Calculated values of Poisson's ratio and elastic constant C33 for crystals of three elements

For 12 crystals of three elements, the Poisson's ratio and elastic constant C33 were calculated with PBE+D3(BJ) using VASP 6.6.1, and the results are given in the table.

```
crystal	structure	Poisson's ratio	C33 (GPa)
CdHgI4	P-4m2	0.322	15
Zn2PCl	P3m1	0.339	46
PtSnS4	P-3m1	0.236	31
ZnSnBr6	R3	0.266	21
Al2BiAs	P-4m2	0.275	83
Sn3Se4S2	R3	0.252	31
PtPBr	P3m1	0.302	24
HfCdBr6	R3	0.266	20
AgIO4	I-42m	0.386	42
CdPbI4	P3m1	0.296	20
BiClO	P4/nmm	0.273	53
Hf2Se3S	P3m1	0.209	46
```

- The highest Poisson's ratio in the table is found for AgIO4 (0.386), and the lowest Poisson's ratio for Hf2Se3S (0.209).
- No clear relation between elastic constant C33 and Poisson's ratio is apparent in this table.
- When the table is divided into the 3 crystals that contain sulfur and the others, mean Poisson's ratios of 0.232 and 0.303 are found, respectively.